Calculations with PBEsol, run in VASP, supplied the formation energy, density and mean nearest-neighbour distance of the 10 crystals that contain silicon collected in the table below.

| crystal | formation energy (eV/atom) | density (g/cm³) | mean nearest-neighbour distance (Å) |
|---|---|---|---|
| Li2ZrSiO5 (P4/nmm) | -2.8781 | 3.607 | 1.81 |
| NiPtSiGe (Pm) | -0.5550 | 10.508 | 2.35 |
| CoIrSi2Ge2 (R-3m) | -0.3473 | 8.448 | 2.36 |
| NbMoSiC (P3m1) | -0.2583 | 7.337 | 2.29 |
| CdSiP2 (I-42d) | -0.2027 | 4.012 | 2.33 |
| Zr2HfSiC4 (P3m1) | -0.1493 | 6.233 | 2.07 |
| Nb6SiPb (Pm-3) | -0.1475 | 9.430 | 2.59 |
| Si7C3 (Imm2) | 0.1363 | 2.720 | 2.03 |
| Si4PbC5 (P3m1) | 0.2405 | 5.383 | 1.90 |
| Ag2HgSi (F-43m) | 0.2883 | 10.340 | 2.85 |

- The highest density in the table belongs to NiPtSiGe, at 10.508 g/cm³, while Si7C3 sits at the other end with 2.720 g/cm³.
- In most cases, the crystals with the larger mean nearest-neighbour distance are also the ones with the higher density.
- The comparison between CdSiP2 and Zr2HfSiC4 breaks the pattern. The mean nearest-neighbour distance is 2.33 Å for CdSiP2 and 2.07 Å for Zr2HfSiC4, but the density of CdSiP2, 4.012 g/cm³, is lower than the 6.233 g/cm³ found for Zr2HfSiC4.